The table lists the maximum shift of a host atom, defect formation energy and outward shift of the neighbours of 9 point defects in crystals that contain vanadium. All values were calculated with PBE in Quantum ESPRESSO.

| crystal | crystal structure | defect | max. shift of a host atom (Å) | defect formation energy (eV) | mean outward shift of neighbours (Å) |
|---|---|---|---|---|---|
| V2Cr2O7 | C2/m | V-on-Cr antisite, cell of 33 atoms | 0.059 | -0.731 | 0.003 |
| V3Si | Pm-3n | V-on-Si antisite, cell of 32 atoms | 0.017 | 2.212 | 0.013 |
| TiVO4 | Cmmm | Ti vacancy, cell of 23 atoms | 0.256 | 7.660 | 0.191 |
| Li3VO4 | Pmn2_1 | Li-on-V antisite, cell of 32 atoms | 1.588 | 10.247 | -0.291 |
| VPt3 | Cu3Au type | V vacancy, cell of 31 atoms | 0.010 | -0.335 | 0.010 |
| VWMo2Si8 | I-4m2 | Si vacancy (next to 2 Mo, 5 Si, 2 V and 1 W), cell of 23 atoms | 0.101 | 2.903 | -0.015 |
| ZrVSi | P4/nmm | V vacancy, cell of 23 atoms | 0.026 | 2.928 | -0.015 |
| V | bcc | V vacancy, cell of 31 atoms | 0.155 | 2.383 | -0.155 |
| Ta3VO10 | Amm2 | O vacancy (site 5 of 6), cell of 27 atoms | 0.537 | 4.542 | 0.479 |

The defect formation energy generally increases with the maximum shift of a host atom. This holds for most, though not necessarily all, of the crystals. An example against the trend is the V-on-Cr antisite in V2Cr2O7. Its maximum shift of a host atom of 0.059 Å exceeds the 0.017 Å of the V-on-Si antisite in V3Si. Its defect formation energy of -0.731 eV is nonetheless lower than that of the V-on-Si antisite in V3Si, which is 2.212 eV.

The maximum shift of a host atom of the Li-on-V antisite in Li3VO4 is the largest in this set, at 1.588 Å. At the other end, the V vacancy in VPt3 has a maximum shift of a host atom of 0.010 Å. The 4 crystals that contain oxygen have a mean maximum shift of a host atom of 0.610 Å. For the others, the mean is 0.062 Å.